This page collects calculated distance to the site's neighbours and change in volume per atom for 11 point defects in crystals that contain selenium. The calculations used PBE+D3(BJ) in the unnamed plane-wave code.

```
crystal,crystal structure,defect,mean distance to neighbours (Å),change in volume (%)
Zr2TeSe2S,P3m1,"Bi-doped, cell of 36 atoms",3.0372,0.9
SnSeS,P2/m,"P-doped, cell of 24 atoms",2.6055,-3.5
WSeS,P3m1,"Bi-doped, cell of 36 atoms",2.8988,1.3
In8TeSe6S,Cm,6.25% Zn,2.5263,-1.8
BiSbTe2Se,R3m,14.3% As,2.9690,-0.2
Bi3SbTe5Se,P1,"Sn-doped, cell of 30 atoms",3.0618,-1.2
GeSnSe4,P-3m1,"Al-doped, cell of 24 atoms",2.5862,-2.0
HfSe2,CdI2 type,12.5% P,2.5511,-3.7
TaSnSe4,P-3m1,25% As,2.6027,-2.3
Hf3Se5S,P3m1,"As-doped, cell of 36 atoms",2.6452,-1.1
Sn2Se3S,P3m1,25% Bi,2.8516,1.1
```

The change in volume per atom ranges from -3.7 % for HfSe2 with 12.5% P to 1.3 % for Bi-doped WSeS. In this table, change in volume per atom and distance to the site's neighbours tend to rise together. An example against the trend: Sn2Se3S with 25% Bi has a change in volume per atom of 1.1 %, Sn-doped Bi3SbTe5Se one of -1.2 %. The distance to the site's neighbours of Sn2Se3S with 25% Bi is 2.8516 Å, which is smaller than 3.0618 Å for Sn-doped Bi3SbTe5Se. In8TeSe6S with 6.25% Zn and P-doped SnSeS are another exception. In8TeSe6S with 6.25% Zn has the larger change in volume per atom, with -1.8 % against -3.5 %. Yet its distance to the site's neighbours is smaller, with 2.5263 Å against 2.6055 Å.